# Crystals of two elements: formation energy and mean nearest-neighbour distance

This table lists the formation energy and mean nearest-neighbour distance of 12 crystals of two elements, calculated with PBE+D3 in GPAW 26.7.0. Mean atomic masses are included for reference. They follow from the formula of each crystal.

```
crystal	structure	formation energy (eV/atom)	mean atomic mass (u)	mean nearest-neighbour distance (Å)
SnC	P3m1	0.732	65.4	2.19
GaS	P6_3mc	-0.733	50.9	2.36
SiS2	P6_3/mmc	-0.198	30.7	2.37
GaSe	P6_3mc	-0.610	74.3	2.47
SnS2	Fd-3m	-0.495	60.9	2.59
SnS2	P6_3mc	-0.498	60.9	2.59
SnS2	CdI2 type	-0.498	60.9	2.59
SnS2	P6_3/mmc	-0.215	60.9	2.63
LiAg2	P-3m1	-0.115	74.2	2.70
ZnAg	CsCl type	-0.143	86.6	2.73
NaSn2	I4/mmm	-0.095	86.8	3.18
Rb3Bi	Fm-3m	-0.348	116.3	3.92
```

In general, a larger mean nearest-neighbour distance is accompanied by a higher mean atomic mass, with some exceptions. SnS2 (P6_3/mmc) and GaSe run against the tendency: with a mean nearest-neighbour distance of 2.63 Å against 2.47 Å, SnS2 (P6_3/mmc) has the larger mean nearest-neighbour distance, whereas its mean atomic mass, 60.9 u against 74.3 u, is lower.

A further exception concerns SnS2 (Fd-3m) and SnC. SnS2 (Fd-3m) has the larger mean nearest-neighbour distance (2.59 Å against 2.19 Å), yet its mean atomic mass is lower (60.9 u against 65.4 u). The mean nearest-neighbour distance ranges from 2.19 Å for SnC to 3.92 Å for Rb3Bi.